A table of calculated electron affinity, minimum direct gap and ionisation energy for films that contain sodium

We calculated the electron affinity, minimum direct gap and ionisation energy of 7 films that contain sodium with PBE+D3(BJ), using CP2K 2026.2, and collected the results in the table below. The crystal structures had been relaxed with PBEsol before these calculations.

| crystal | crystal structure | film | electron affinity (eV) | minimum direct gap (eV) | ionisation energy (eV) |
|---|---|---|---|---|---|
| BaNaBi(10-10) | P-62m | 14.8 Å | 2.29 | 0.4 | 2.660 |
| Na3AlGeSe(010) | Ima2 | 13.8 Å | 2.21 | 0.7 | 2.678 |
| NaAlSi(100) | P4/nmm | 4.1 Å | 2.98 | 0.4 | 3.389 |
| NaSbTeSe(11-20) | R3m | 8.4 Å | 3.49 | 1.2 | 4.474 |
| Na3LiAgBr2Cl3(100) | Imm2 | 7.9 Å | 3.11 | 2.6 | 5.494 |
| NaF(110) | rock salt | 6.6 Å | 1.37 | 4.9 | 6.251 |
| NaLiCl2(11-20) | R-3m | 9.4 Å | 1.79 | 4.6 | 6.396 |

In general, a higher ionisation energy went together with a larger minimum direct gap, although not in every case. One deviation concerned NaAlSi(100) and Na3AlGeSe(010). Although NaAlSi(100) had the higher ionisation energy, with 3.389 eV against 2.678 eV, its minimum direct gap (0.4 eV) was smaller than that of Na3AlGeSe(010) (0.7 eV). The ionisation energy ranged from 2.660 eV for BaNaBi(10-10) to 6.396 eV for NaLiCl2(11-20).